The table below gives the elastic constant C33, elastic constant C44 and Young's modulus of 17 crystals of space group P6_3/mmc. All values were obtained from SevenNet-l3i5 calculations carried out in SevenNet.

| crystal | C33 (GPa) | C44 (GPa) | Young's modulus (GPa) |
|---|---|---|---|
| NaLiSe2 | 47.3 | 4 | 12.39 |
| BaTiTe3 | 52.0 | 5 | 22.04 |
| SrLiAl | 28.2 | 11 | 32.05 |
| NaCuAs | 44.3 | 14 | 46.11 |
| TiAg3 | 172.7 | 25 | 70.58 |
| YGaPt2 | 157.5 | 38 | 80.57 |
| MnSbO3 | 189.0 | 68 | 116.78 |
| Cu | 246.0 | 40 | 118.06 |
| CoPdSi | 291.2 | 48 | 134.60 |
| LiNi2Si | 161.3 | 41 | 140.47 |
| GaWN2 | 682.1 | 25 | 169.36 |
| CoIrSi | 457.7 | 85 | 194.37 |
| Ta2Al3Ni | 319.4 | 69 | 197.86 |
| Ti3InN2 | 328.8 | 61 | 213.70 |
| Ti3AlN2 | 346.4 | 88 | 250.87 |
| Ti3GaN2 | 382.7 | 92 | 254.60 |
| Fe2Re | 433.2 | 107 | 326.86 |

Values of the Young's modulus range from 12.39 GPa for NaLiSe2 to 326.86 GPa for Fe2Re. Crystals with a higher Young's modulus generally have a higher elastic constant C44 as well.

The comparison of GaWN2 with MnSbO3 runs counter to this trend. Although GaWN2 has the higher Young's modulus of the two (169.36 GPa against 116.78 GPa), its elastic constant C44 is lower (25 GPa against 68 GPa). The 4 crystals that contain nitrogen have a mean Young's modulus of 222.13 GPa, compared with 114.83 GPa for the remainder. The Young's modulus does not follow a single direction in the series Ti3AlN2 250.87 GPa, Ti3GaN2 254.60 GPa, Ti3InN2 213.70 GPa, although all other elements are kept the same.